### Worked example: maximum atomic spin moment and band gap of crystals that contain nickel

Using VASP 6.6.1 with PBEsol+U, maximum atomic spin moment and band gap were computed for 8 crystals that contain nickel, and these values make up the table below. Before these calculations, all structures were relaxed with a different method, PBE. Only the mean atomic mass was obtained without calculation, simply from the formula.

```json
[
  {"crystal": "HfTiNi2O6", "structure": "R3", "max. spin moment of an atom (μB)": 1.79, "mean atomic mass (u)": 44.0, "band gap (eV)": 3.2},
  {"crystal": "HfNiO3", "structure": "R-3", "max. spin moment of an atom (μB)": 1.80, "mean atomic mass (u)": 57.0, "band gap (eV)": 3.6},
  {"crystal": "NiF2", "structure": "rutile", "max. spin moment of an atom (μB)": 1.83, "mean atomic mass (u)": 32.2, "band gap (eV)": 4.5},
  {"crystal": "K2NiF4", "structure": "I4/mmm", "max. spin moment of an atom (μB)": 1.85, "mean atomic mass (u)": 30.4, "band gap (eV)": 5.4},
  {"crystal": "CoNi2WO6", "structure": "R3", "max. spin moment of an atom (μB)": 2.65, "mean atomic mass (u)": 45.6, "band gap (eV)": 1.7},
  {"crystal": "Ti2CoNiO6", "structure": "R3", "max. spin moment of an atom (μB)": 2.69, "mean atomic mass (u)": 30.9, "band gap (eV)": 2.4},
  {"crystal": "CoNiF4", "structure": "Cmmm", "max. spin moment of an atom (μB)": 2.80, "mean atomic mass (u)": 32.3, "band gap (eV)": 3.1},
  {"crystal": "Nd2NiO4", "structure": "I4/mmm", "max. spin moment of an atom (μB)": 2.87, "mean atomic mass (u)": 58.7, "band gap (eV)": 0.0}
]
```

Next, set maximum atomic spin moment against band gap. On the whole, the crystals with a larger maximum atomic spin moment are those with a smaller band gap. K2NiF4 runs against this trend. Its maximum atomic spin moment is larger than that of HfTiNi2O6 (1.85 μB against 1.79 μB), yet its band gap is larger (5.4 eV against 3.2 eV). If only the 3 crystals that contain cobalt are taken, the mean maximum atomic spin moment is 2.71 μB. Without them it is 2.03 μB.